**Table of elastic constant C33, elastic constant C44, shear modulus and mean nearest-neighbour distance for crystals of three elements**

For 16 crystals of three elements, the elastic constant C33, elastic constant C44, shear modulus and mean nearest-neighbour distance were calculated with SevenNet-l3i5+D3(BJ) using SevenNet, and the results are given below.

\begin{tabular}{lrrrrr}
\hline
crystal & structure & C33 (GPa) & C44 (GPa) & shear modulus (GPa) & mean nearest-neighbour distance (Å) \\
\hline
ZrPbBr6 & P312 & 19.00 & 2.99 & 4 & 2.698 \\
GaInTe2 & P-6m2 & 31.32 & 6.86 & 11 & 2.691 \\
TiSiS4 & P-4m2 & 32.95 & 8.21 & 15 & 2.212 \\
ZnI2O6 & P3 & 38.32 & 22.46 & 20 & 1.873 \\
CsRbCl2 & P4/mmm & 39.09 & 8.16 & 10 & 3.503 \\
SiSbTe3 & R-3 & 41.10 & 18.02 & 15 & 2.599 \\
GaInSe2 & P6\_3mc & 41.97 & 6.88 & 12 & 2.561 \\
NaBiSe2 & R-3m & 50.35 & 21.63 & 19 & 2.953 \\
Sb2Te2S & R3m & 53.62 & 29.30 & 17 & 2.906 \\
CsRbF2 & P4/mmm & 73.75 & 2.27 & 9 & 3.065 \\
AlInAs2 & I-42d & 85.80 & 32.62 & 25 & 2.510 \\
MgZnSe2 & P3m1 & 94.98 & 11.89 & 15 & 2.484 \\
GaInS3 & R32 & 123.63 & 13.04 & 21 & 2.482 \\
NaNbO3 & R3c & 172.92 & 30.75 & 40 & 2.005 \\
SrZn3O4 & R-3m & 234.94 & 50.08 & 43 & 2.224 \\
Al5GaN6 & R3 & 361.34 & 104.15 & 112 & 1.892 \\
\hline
\end{tabular}

The shear modulus ranges from 4 GPa for ZrPbBr6 to 112 GPa for Al5GaN6. For most crystals in the table, a higher shear modulus is accompanied by a higher elastic constant C44. Against this tendency, the elastic constant C44 of GaInS3 (13.04 GPa) is lower than that of Sb2Te2S (29.30 GPa), even though the shear modulus of GaInS3 (21 GPa) is higher than that of Sb2Te2S (17 GPa).